A table of crystals of space group Fm-3m with their transverse speed of sound and volume per atom

For 16 crystals of space group Fm-3m, the transverse speed of sound and volume per atom given below were calculated with PBEsol using GPAW.

```json
[
  {"crystal": "Sr2LuFeO6", "transverse speed of sound (km/s)": 3.37, "volume per atom (Å³)": 12.5},
  {"crystal": "Sr2YFeO6", "transverse speed of sound (km/s)": 3.44, "volume per atom (Å³)": 12.8},
  {"crystal": "Ba2TiNbO6", "transverse speed of sound (km/s)": 4.07, "volume per atom (Å³)": 13.1},
  {"crystal": "Sr2CaMoO6", "transverse speed of sound (km/s)": 2.69, "volume per atom (Å³)": 13.9},
  {"crystal": "K2NaScF6", "transverse speed of sound (km/s)": 2.94, "volume per atom (Å³)": 15.1},
  {"crystal": "CsKBi2O6", "transverse speed of sound (km/s)": 3.10, "volume per atom (Å³)": 15.5},
  {"crystal": "Ba2YBiO6", "transverse speed of sound (km/s)": 3.24, "volume per atom (Å³)": 15.7},
  {"crystal": "NbMo3", "transverse speed of sound (km/s)": 3.36, "volume per atom (Å³)": 15.8},
  {"crystal": "Pd6SnPb", "transverse speed of sound (km/s)": 2.20, "volume per atom (Å³)": 16.1},
  {"crystal": "Ta3Nb", "transverse speed of sound (km/s)": 2.08, "volume per atom (Å³)": 17.6},
  {"crystal": "Cd6Mo", "transverse speed of sound (km/s)": 2.14, "volume per atom (Å³)": 20.7},
  {"crystal": "Y6AlGaC2", "transverse speed of sound (km/s)": 3.71, "volume per atom (Å³)": 22.4},
  {"crystal": "Sr6BiSbN2", "transverse speed of sound (km/s)": 2.75, "volume per atom (Å³)": 27.5},
  {"crystal": "Cs2PtI6", "transverse speed of sound (km/s)": 1.04, "volume per atom (Å³)": 40.0},
  {"crystal": "Cs2TeI6", "transverse speed of sound (km/s)": 1.11, "volume per atom (Å³)": 43.5},
  {"crystal": "BaCa3", "transverse speed of sound (km/s)": 1.89, "volume per atom (Å³)": 44.1}
]
```

- A larger volume per atom tends to go with a lower transverse speed of sound in this table.
- For Y6AlGaC2 and Sr2CaMoO6, the volume per atom is 22.4 Å³ and 13.9 Å³, and the transverse speed of sound is 3.71 km/s and 2.69 km/s. Here the crystal with the larger volume per atom has the higher transverse speed of sound, against the tendency.
- The highest transverse speed of sound belongs to Ba2TiNbO6, at 4.07 km/s. The lowest belongs to Cs2PtI6, at 1.04 km/s.